# Calculated formation energy, volume per atom and band gap for crystals of space group Immm

For 8 crystals of space group Immm, we calculated the formation energy, volume per atom and band gap with optB88-vdW, using CP2K. The results are collected in the table that follows. Only the mean atomic mass does not come from the calculations, since it is determined by the formula.

| crystal | formation energy (eV/atom) | mean atomic mass (u) | volume per atom (Å³) | band gap (eV) |
|---|---|---|---|---|
| YAl2N3 | −1.4421 | 31 | 10.8 | 1.4 |
| YGa2N3 | −0.7094 | 45 | 11.7 | 0.7 |
| TaNb2C3 | −0.7004 | 67 | 11.2 | 0.0 |
| Ba3SrSb2 | −0.9462 | 124 | 43.0 | 0.0 |
| Ta3Nb2Si5 | −0.0722 | 87 | 17.2 | 0.0 |
| Ba3SrBi2 | −0.8636 | 153 | 45.3 | 0.0 |
| TaNb2N3 | −1.2304 | 68 | 10.8 | 0.0 |
| Ta3Nb2C5 | −0.7252 | 79 | 11.2 | 0.0 |

The 4 crystals that contain niobium have a mean volume per atom of 12.6 Å³, while the rest average 27.7 Å³. The mean atomic mass and the volume per atom are broadly linked, in that crystals with a higher mean atomic mass mostly show a larger volume per atom. Compare TaNb2N3 and YGa2N3: the mean atomic mass is higher for TaNb2N3 (68 u, against 45 u), while the volume per atom is smaller (10.8 Å³, against 11.7 Å³).